## Crystals with the zinc-blende structure that contain selenium and their computed band gap, lattice parameter a and bulk modulus

The table below lists band gap, lattice parameter a and bulk modulus for 7 crystals with the zinc-blende structure that contain selenium, all calculated with r2SCAN in VASP 6.6.1.

| crystal | band gap (eV) | a (Å) | bulk modulus (GPa) |
|---|---|---|---|
| HgSe | 0.00 | 6.1931 | 50.1 |
| CdSe | 1.02 | 6.1386 | 52.0 |
| YSe | 0.00 | 6.3745 | 55.2 |
| MnSe | 0.82 | 5.9249 | 56.6 |
| AgSe | 0.00 | 5.9052 | 57.4 |
| ZnSe | 1.87 | 5.6650 | 64.7 |
| BeSe | 3.13 | 5.1672 | 80.2 |

Here the band gap decreases step by step as one element moves down its group: ZnSe 1.87 eV, CdSe 1.02 eV, HgSe 0.00 eV. If you compare crystals two at a time, the one with the larger band gap mostly has the smaller lattice parameter a. The tendency does not hold for CdSe and AgSe. The band gap is 1.02 eV for CdSe and 0.00 eV for AgSe, while the lattice parameter a is 6.1386 Å and 5.9052 Å respectively, so the lattice parameter a of CdSe is larger.